Using SevenNet 0.13.0 at the SevenNet-0 level, we computed the maximum shift of a host atom, defect formation energy and outward shift of the neighbours of 10 point defects in crystals that contain silicon. The table collects these results.

```json
[
  {"crystal": "CoNiSi4", "crystal structure": "R-3m", "defect": "Ni-on-Si antisite (4-fold site), cell of 24 atoms", "max. shift of a host atom (Å)": 0.161, "defect formation energy (eV)": -0.252, "mean outward shift of neighbours (Å)": 0.13},
  {"crystal": "FeSi", "crystal structure": "P2_13", "defect": "Si-on-Fe antisite, cell of 32 atoms", "max. shift of a host atom (Å)": 0.163, "defect formation energy (eV)": -0.092, "mean outward shift of neighbours (Å)": 0.03},
  {"crystal": "ZrTiSi4", "crystal structure": "F222", "defect": "Ti-on-Zr antisite, cell of 36 atoms", "max. shift of a host atom (Å)": 0.082, "defect formation energy (eV)": -0.085, "mean outward shift of neighbours (Å)": -0.07},
  {"crystal": "Rh3Si2", "crystal structure": "P-3m1", "defect": "Rh vacancy (11-fold site), −1% biaxial strain in the (0001) plane, cell of 29 atoms", "max. shift of a host atom (Å)": 0.077, "defect formation energy (eV)": 0.032, "mean outward shift of neighbours (Å)": -0.05},
  {"crystal": "SiGeSn2", "crystal structure": "P-4m2", "defect": "Sn-on-Ge antisite, +0.5% biaxial strain in the (001) plane, cell of 32 atoms", "max. shift of a host atom (Å)": 0.129, "defect formation energy (eV)": 0.198, "mean outward shift of neighbours (Å)": 0.13},
  {"crystal": "MgSiAs2", "crystal structure": "R-3m", "defect": "Mg vacancy, cell of 51 atoms", "max. shift of a host atom (Å)": 0.055, "defect formation energy (eV)": 0.710, "mean outward shift of neighbours (Å)": 0.05},
  {"crystal": "HfTi2TaSi8", "crystal structure": "Pm", "defect": "Si vacancy (site 4 of 8), cell of 23 atoms", "max. shift of a host atom (Å)": 0.272, "defect formation energy (eV)": 1.087, "mean outward shift of neighbours (Å)": 0.00},
  {"crystal": "PdPt3Si4", "crystal structure": "Pm", "defect": "Pd vacancy, cell of 31 atoms", "max. shift of a host atom (Å)": 0.234, "defect formation energy (eV)": 1.426, "mean outward shift of neighbours (Å)": -0.09},
  {"crystal": "Hf4Ni4Si3Ge", "crystal structure": "P-43m", "defect": "Ni-on-Hf antisite (site 1 of 2), cell of 24 atoms", "max. shift of a host atom (Å)": 0.107, "defect formation energy (eV)": 2.658, "mean outward shift of neighbours (Å)": -0.11},
  {"crystal": "SiSn3O8", "crystal structure": "Cmmm", "defect": "O vacancy (next to 3 Sn), cell of 23 atoms", "max. shift of a host atom (Å)": 0.382, "defect formation energy (eV)": 4.404, "mean outward shift of neighbours (Å)": -0.16}
]
```

No crystal in the table exceeds the O vacancy in SiSn3O8 in defect formation energy (4.404 eV), and none falls below the Ni-on-Si antisite in CoNiSi4 (−0.252 eV). In most cases, the crystal with the higher defect formation energy has the smaller outward shift of the neighbours. A counterexample is found in the Mg vacancy in MgSiAs2 and the Ti-on-Zr antisite in ZrTiSi4: 0.710 eV against −0.085 eV in defect formation energy, so the Mg vacancy in MgSiAs2 has the higher defect formation energy, but 0.05 Å against −0.07 Å in outward shift of the neighbours, so its outward shift of the neighbours is larger. The defect energies are for neutral defects, with atoms exchanged with the pure elements.